## Substitution energy and distance to the site's neighbours, calculated for zinc-doped crystals

Calculated with r2SCAN in the unnamed code, the substitution energy and distance to the site's neighbours of 15 zinc-doped crystals are listed here.

```json
[
  {"crystal": "GaAg3", "crystal structure": "Cu3Au type", "defect": "Zn-doped, cell of 32 atoms", "substitution energy (eV)": -0.183, "mean distance to neighbours (Å)": 2.870},
  {"crystal": "Mg2TaPt3", "crystal structure": "P4/mmm", "defect": "Zn-doped, cell of 24 atoms", "substitution energy (eV)": 0.414, "mean distance to neighbours (Å)": 2.781},
  {"crystal": "CoTe2", "crystal structure": "Pnnm", "defect": "Zn-doped, cell of 24 atoms", "substitution energy (eV)": 0.203, "mean distance to neighbours (Å)": 2.749},
  {"crystal": "AlCuPt2", "crystal structure": "P4/mmm", "defect": "Zn-doped, cell of 32 atoms", "substitution energy (eV)": 1.113, "mean distance to neighbours (Å)": 2.709},
  {"crystal": "LiPd2Sn", "crystal structure": "Heusler", "defect": "Zn-doped, cell of 32 atoms", "substitution energy (eV)": 0.418, "mean distance to neighbours (Å)": 2.675},
  {"crystal": "TiAlCu2", "crystal structure": "Heusler", "defect": "Zn-doped, cell of 32 atoms", "substitution energy (eV)": 0.445, "mean distance to neighbours (Å)": 2.590},
  {"crystal": "ThRhSi3", "crystal structure": "I4mm", "defect": "Zn-doped, cell of 25 atoms", "substitution energy (eV)": 0.255, "mean distance to neighbours (Å)": 2.545},
  {"crystal": "LaCu2Si2", "crystal structure": "I4/mmm", "defect": "Zn-doped, cell of 25 atoms", "substitution energy (eV)": 0.104, "mean distance to neighbours (Å)": 2.487},
  {"crystal": "Si", "crystal structure": "Ia-3", "defect": "Zn-doped, cell of 64 atoms", "substitution energy (eV)": 1.023, "mean distance to neighbours (Å)": 2.476},
  {"crystal": "SrCuAs", "crystal structure": "P6_3/mmc", "defect": "Zn-doped, cell of 24 atoms", "substitution energy (eV)": 0.496, "mean distance to neighbours (Å)": 2.474},
  {"crystal": "Al3GaInAs5", "crystal structure": "R3m", "defect": "Zn-doped, cell of 40 atoms", "substitution energy (eV)": 0.341, "mean distance to neighbours (Å)": 2.435},
  {"crystal": "Al2O3", "crystal structure": "R3m", "defect": "Zn-doped, cell of 35 atoms", "substitution energy (eV)": 5.663, "mean distance to neighbours (Å)": 2.102},
  {"crystal": "Ga4InCu3O8", "crystal structure": "Pmm2", "defect": "Zn-doped, cell of 32 atoms", "substitution energy (eV)": 1.436, "mean distance to neighbours (Å)": 2.083},
  {"crystal": "TiAl2O5", "crystal structure": "Cmcm", "defect": "Zn-doped, cell of 48 atoms", "substitution energy (eV)": 6.355, "mean distance to neighbours (Å)": 2.030},
  {"crystal": "LaAlO3", "crystal structure": "Imma", "defect": "Zn-doped, cell of 40 atoms", "substitution energy (eV)": 6.668, "mean distance to neighbours (Å)": 2.005}
]
```

The substitution energy is highest for Zn-doped LaAlO3 and lowest for Zn-doped GaAg3. Broadly, distance to the site's neighbours falls as substitution energy rises. An exception is Zn-doped AlCuPt2. Its substitution energy, 1.113 eV, is higher than that of Zn-doped Al3GaInAs5, 0.341 eV, but its distance to the site's neighbours, 2.709 Å, is larger than the 2.435 Å of Zn-doped Al3GaInAs5. The tendency likewise fails for Zn-doped Mg2TaPt3 against Zn-doped LaCu2Si2: a higher substitution energy (0.414 eV against 0.104 eV) goes with a larger distance to the site's neighbours (2.781 Å against 2.487 Å).

Defect energies are for neutral defects, with atoms exchanged with the pure elements.